## Table of mean nearest-neighbour distance and surface energy for films with (010) faces

For this report I calculated the mean nearest-neighbour distance and surface energy of 10 films with (010) faces with PET-MAD-S 1.6, using UPET 0.3.1, and the results are collected in the table.

<table>
<tr><th>crystal</th><th>crystal structure</th><th>film</th><th>mean nearest-neighbour distance (Å)</th><th>surface energy (J/m²)</th></tr>
<tr><td>Ga(010)</td><td>Cmce</td><td>15.3 Å</td><td>2.555</td><td>1.035</td></tr>
<tr><td>TlBiCl4(010)</td><td>Cmmm</td><td>10.1 Å</td><td>2.788</td><td>0.043</td></tr>
<tr><td>CaF2(010)</td><td>Pnma</td><td>3.6 Å</td><td>2.233</td><td>0.462</td></tr>
<tr><td>SnSiO4(010)</td><td>Cmmm</td><td>9.8 Å</td><td>1.845</td><td>1.460</td></tr>
<tr><td>In3SbAsP(010)</td><td>Imm2</td><td>6.5 Å</td><td>2.627</td><td>0.589</td></tr>
<tr><td>TiMo3N2(010)</td><td>Imm2</td><td>4.2 Å</td><td>2.105</td><td>1.889</td></tr>
<tr><td>PdSn(010)</td><td>Pnma</td><td>8.0 Å</td><td>2.659</td><td>1.105</td></tr>
<tr><td>TaW(010)</td><td>Cmm2</td><td>4.6 Å</td><td>2.645</td><td>2.960</td></tr>
<tr><td>Mg3ZnIn2(010)</td><td>P-62m</td><td>19.9 Å</td><td>2.954</td><td>0.639</td></tr>
<tr><td>Al3GaSb3P(010)</td><td>Cm</td><td>4.2 Å</td><td>2.465</td><td>0.539</td></tr>
</table>

For these crystals, knowing the surface energy does not tell me much about the mean nearest-neighbour distance. Of all the crystals in the table, TaW(010) has the highest surface energy (2.960 J/m²) and TlBiCl4(010) the lowest (0.043 J/m²).